## Calculated substitution energy and change in volume per atom for point defects in crystals that contain sulfur

The table lists the substitution energy and change in volume per atom of 19 point defects in crystals that contain sulfur, calculated with r2SCAN+rVV10 in the unnamed plane-wave code.

| crystal | crystal structure | defect | substitution energy (eV) | change in volume (%) |
|---|---|---|---|---|
| PbS | rock salt | W-doped, cell of 32 atoms | 3.3 | -2.23 |
| Zn2GaCuS4 | I-42m | Al-doped, cell of 32 atoms | 1.2 | 1.37 |
| MoS2 | P6_3/mmc | Pd-doped, cell of 54 atoms | 5.1 | 0.74 |
| SnS2 | CdI2 type | I-doped, +1.6% biaxial strain in the (0001) plane, cell of 27 atoms | 0.7 | 5.05 |
| TiSn3S8 | R-3m | Sb-doped, cell of 48 atoms | 0.8 | 0.11 |
| ZnS | zinc blende | Ge-doped, cell of 32 atoms | 2.8 | 2.32 |
| WMoS4 | P-6m2 | I-doped, cell of 24 atoms | 2.6 | 3.11 |
| HfS2 | CdI2 type | Ir-doped, cell of 27 atoms | 5.4 | -2.37 |
| PtS | P4_2/m | Cu-doped, cell of 32 atoms | 0.7 | -0.04 |
| GaS | P6_3/mmc | Si-doped, cell of 32 atoms | 2.0 | -0.71 |
| TaMoS4 | P-6m2 | Nb-doped, cell of 24 atoms | -0.8 | 1.24 |
| GeS | Pnma | I-doped, cell of 32 atoms | 1.5 | 2.28 |
| WS2 | P6_3/mmc | La-doped, cell of 24 atoms | 2.9 | 6.48 |
| TaS2 | R3m | Se-doped, cell of 24 atoms | 0.5 | 1.17 |
| CrMo3Se4S4 | P3m1 | Sb-doped, cell of 36 atoms | 5.1 | 2.45 |
| VPt3S8 | P-3m1 | Ta-doped, cell of 36 atoms | -1.1 | 2.17 |
| Hg3TeS2 | P3m1 | In-doped, cell of 24 atoms | -0.7 | 0.73 |
| GeS2 | P4_2/nmc | I-doped, cell of 24 atoms | 1.5 | 5.75 |
| Ga2In2Se3S | P3m1 | Cd-doped, cell of 32 atoms | 0.9 | 0.35 |

Here the substitution energy and the change in volume per atom do not vary together in any recognizable way. No crystal in the table exceeds the change in volume per atom of La-doped WS2, which is 6.48 %, and none falls below that of Ir-doped HfS2, which is -2.37 %. The defects carry no charge, and the atoms added or removed are exchanged with the pure elements.